### Overview of crystals of space group P-6 that contain germanium with calculated elastic constant C44, lattice parameter c and formation energy

The table lists the elastic constant C44, lattice parameter c and formation energy of 11 crystals of space group P-6 that contain germanium, calculated with PET-MAD-S 1.6 in UPET 0.3.1.

\begin{tabular}{lrrr}
\hline
crystal & C44 (GPa) & c (Å) & formation energy (eV/atom) \\
\hline
Ge3Sn3P8 & 14 & 3.7794 & 0.0850 \\
Ge3Sn3P6N2 & 21 & 3.8180 & 0.0577 \\
Ge3Sn3P5N3 & 22 & 3.3923 & 0.3560 \\
Ge3Sn3P2N6 & 32 & 3.2457 & 0.1768 \\
SrTiZn6Ge3 & 37 & 3.9836 & -0.2161 \\
SrZrZn6Ge3 & 41 & 4.0612 & -0.3303 \\
Ge3Sn3N8 & 47 & 3.2441 & 0.0510 \\
GaPt6SiGe & 54 & 3.6146 & -0.5283 \\
Ga2Pt6Ge & 57 & 3.6327 & -0.4632 \\
Pd6SiGe2 & 66 & 3.5477 & -0.5691 \\
Pd6Si2Ge & 72 & 3.4903 & -0.6444 \\
\hline
\end{tabular}

In general, the elastic constant C44 falls as the formation energy rises, although not in every case. Ge3Sn3P5N3 departs from this tendency: its formation energy is higher than that of Ge3Sn3P8 (0.3560 eV/atom against 0.0850 eV/atom), yet its elastic constant C44 is higher (22 GPa against 14 GPa). Ge3Sn3P8 marks the lower end of the elastic constant C44 values with 14 GPa, and Pd6Si2Ge the upper end with 72 GPa.